### Calculated band gaps of crystals that contain oxygen

Below you will find 11 crystals that contain oxygen, together with their band gaps. These numbers were calculated using Elk 10.4.9 and WC. Note for beginners: the structures were not relaxed with the same method. That step was done beforehand with PBEsol. Unlike the other columns, the mean atomic mass is simply worked out from the formula of each crystal.

| crystal | structure | band gap (eV) | mean atomic mass (u) |
|---|---|---|---|
| ZrSeO | half-Heusler | 0.887 | 62 |
| Ba2TaAlO6 | P4/mmm | 0.918 | 58 |
| Nb2NO | R-3m | 0.000 | 54 |
| MgZnO2 | P4/mmm | 1.574 | 30 |
| LaYO3 | P3m1 | 3.994 | 55 |
| HfO2 | P4_2/nmc | 4.552 | 70 |
| TaAlPb2O6 | P4/mmm | 1.457 | 72 |
| YInO3 | P3m1 | 1.983 | 50 |
| Ca3PbO | Pm-3m | 0.000 | 69 |
| TiSnPb2O6 | I4/m | 2.266 | 68 |
| PrO | rock salt | 0.000 | 78 |

In this table, the band gap and the mean atomic mass show no clear relation to each other.